In this table you will find 12 crystals of space group Cc. I computed their density, effective hole mass and band gap with PBEsol, running VASP.

```
crystal      density (g/cm³)  hole mass (mₑ)  band gap (eV)
Cu2SiSe3               5.338             0.2           0.31
MgZn3Hg2Se6            6.062             0.1           0.49
MgAg2GeTeS3            4.754             0.5           0.70
SrLa2P2Cl2             4.621             0.7           1.03
Al3InAs4               4.264             0.2           1.22
GaAl3As4               4.087             0.2           1.30
AlGa2P3                3.550             0.3           1.48
Zn4SiS6                3.791             0.6           1.60
ThPbI5Br               5.623             0.5           2.31
RbCdH2I3O              4.150             0.8           2.60
SrGa2O4                4.808             1.3           2.92
BaGa2O4                5.131             1.4           3.01
```

On the whole, crystals with a larger band gap also have a larger effective hole mass, though the rule is not strict. Not every pair fits. For GaAl3As4 and MgAg2GeTeS3 the band gap is 1.30 eV and 0.70 eV, the effective hole mass 0.2 mₑ and 0.5 mₑ, so GaAl3As4 has the smaller effective hole mass in spite of its larger band gap.

Likewise, AlGa2P3 has a larger band gap than SrLa2P2Cl2, at 1.48 eV compared with 1.03 eV, while its effective hole mass, 0.3 mₑ, is smaller than that of SrLa2P2Cl2, which is 0.7 mₑ. Of the crystals in the table, BaGa2O4 has the largest band gap (3.01 eV) and Cu2SiSe3 the smallest (0.31 eV).

Band gaps calculated with PBEsol are usually smaller than measured ones. Calculations of this kind leave open whether each of these crystals can be made. A few exist only on paper.